To get a feel for how such data can be read, we start from a table of 13 point defects in crystals that contain gallium. Their maximum shift of a host atom and outward shift of the neighbours were calculated with MACE-MPA-0 in MACE.

| crystal | crystal structure | defect | max. shift of a host atom (Å) | mean outward shift of neighbours (Å) |
|---|---|---|---|---|
| Ga2Cu | P4/mmm | Cu-on-Ga antisite, cell of 24 atoms | 0.141 | −0.1 |
| Be2Al3GaO8 | Pm | O vacancy (site 5 of 8), cell of 41 atoms | 0.285 | 0.1 |
| AlGa2In2P5 | Cm | Ga-on-P antisite (next to 2 Al, 1 Ga and 1 In), cell of 30 atoms | 0.123 | 0.1 |
| AlGa4InP6 | P3m1 | Ga vacancy (site 1 of 4), cell of 35 atoms | 0.236 | −0.1 |
| GaInS2 | – | S vacancy (next to 3 Ga), sheet, cell of 35 atoms | 0.342 | 0.3 |
| GaAlN2 | P3m1 | N vacancy (next to 1 Al and 3 Ga), cell of 35 atoms | 0.163 | −0.1 |
| Al5GaAs6 | P3m1 | Ga-on-As antisite (site 1 of 6), cell of 48 atoms | 0.049 | 0.0 |
| Ga3In2As5 | R3m | In-on-Ga antisite (site 3 of 3), cell of 40 atoms | 0.150 | 0.1 |
| Ga4As3P | Amm2 | P vacancy, cell of 31 atoms | 0.429 | −0.4 |
| AlGaO3 | C2/m | O vacancy (next to 3 Al and 1 Ga), cell of 29 atoms | 0.378 | 0.0 |
| Al2GaN3 | Cmc2_1 | N vacancy (site 3 of 3), cell of 47 atoms | 0.043 | 0.0 |
| Al2Ga2SnO8 | C2/m | Ga vacancy, cell of 38 atoms | 0.269 | 0.1 |
| Al2Ga6AsP7 | P3m1 | P-on-Ga antisite (site 2 of 6), cell of 48 atoms | 0.128 | −0.1 |

Sorting the table by outward shift of the neighbours leaves the values of maximum shift of a host atom in no recognisable order, so the two appear unrelated in this set.